Crystals that contain palladium: degree of spin polarisation near the Fermi level, net spin moment per atom and Fermi velocity

The table below lists the degree of spin polarisation near the Fermi level, net spin moment per atom and Fermi velocity of 10 crystals that contain palladium, as calculated with LDA in SIESTA. The calculations use structures that had previously been relaxed with PBEsol.

| crystal | structure | degree of spin polarisation (%) | net moment per atom (μB) | mean Fermi velocity (×10⁵ m/s) |
|---|---|---|---|---|
| Fe2PdPt | Pmmm | 47.17 | 1.613 | 4.3 |
| Co3Pd | Cmmm | 75.34 | 1.345 | 2.8 |
| Ni3Pd | Pmmm | 78.72 | 0.551 | 2.2 |
| Ni2PdPt | I-4m2 | 61.37 | 0.514 | 2.5 |
| Fe2PdPt | Cmmm | 46.58 | 1.609 | 4.3 |
| MnFeNiPd | P4mm | 46.10 | 1.823 | 3.2 |
| Co3Pd | R-3m | 69.43 | 1.311 | 2.9 |
| Co3Pd | Imm2 | 68.42 | 1.342 | 3.2 |
| NiPd | P-3m1 | 74.08 | 0.488 | 2.0 |
| Fe2CoPd | Pmmm | 63.30 | 1.806 | 2.7 |

A tendency can be seen in the table: a higher Fermi velocity mostly comes with a larger net spin moment per atom. Not every pair follows this pattern. For Co3Pd (Imm2) the Fermi velocity is 3.2 ×10⁵ m/s and for Fe2CoPd it is 2.7 ×10⁵ m/s, so Co3Pd (Imm2) has the higher Fermi velocity, yet the net spin moment per atom of Co3Pd (Imm2), 1.342 μB, is smaller than the 1.806 μB of Fe2CoPd.

Likewise, Fe2PdPt (Pmmm) has a higher Fermi velocity than MnFeNiPd, 4.3 ×10⁵ m/s as opposed to 3.2 ×10⁵ m/s, but its net spin moment per atom of 1.613 μB is smaller than that of MnFeNiPd, which is 1.823 μB. MnFeNiPd shows the largest net spin moment per atom in the table (1.823 μB), while the smallest belongs to NiPd (0.488 μB). A mean net spin moment per atom of 1.713 μB is found for the 4 crystals that contain iron, compared with 0.925 μB for the rest.